The table below lists the maximum zone-centre phonon frequency without LO shift, net spin moment per atom and Fermi velocity of 6 crystals of two elements, all calculated with PBE in Quantum ESPRESSO.

```
crystal               max. phonon at Γ, no LO shift (cm⁻¹)  net moment per atom (μB)  mean Fermi velocity (×10⁵ m/s)
MnAu2 (I4/mmm)                                         174                      1.35                           7.913
MnTe (rock salt)                                       138                      2.28                           5.362
MnSe (rock salt)                                       156                      2.32                           5.185
CoCu (P4/nmm)                                          268                      0.81                           3.489
Fe2Ni (antifluorite)                                   266                      2.17                           2.608
VPd3 (Cu3Au type)                                      210                      0.32                           2.215
```

Broadly speaking, where the net spin moment per atom is larger, the maximum zone-centre phonon frequency without LO shift is lower. Compared with MnTe, MnSe has the larger net spin moment per atom (2.32 μB against 2.28 μB), yet its maximum zone-centre phonon frequency without LO shift of 156 cm⁻¹ is higher than the 138 cm⁻¹ of MnTe.

Among the crystals in the table, 3 contain manganese. Their mean net spin moment per atom is 1.98 μB, whereas the mean for the others is 1.10 μB. Of the crystals in the table, MnSe has the largest net spin moment per atom, at 2.32 μB, and VPd3 has the smallest, at 0.32 μB.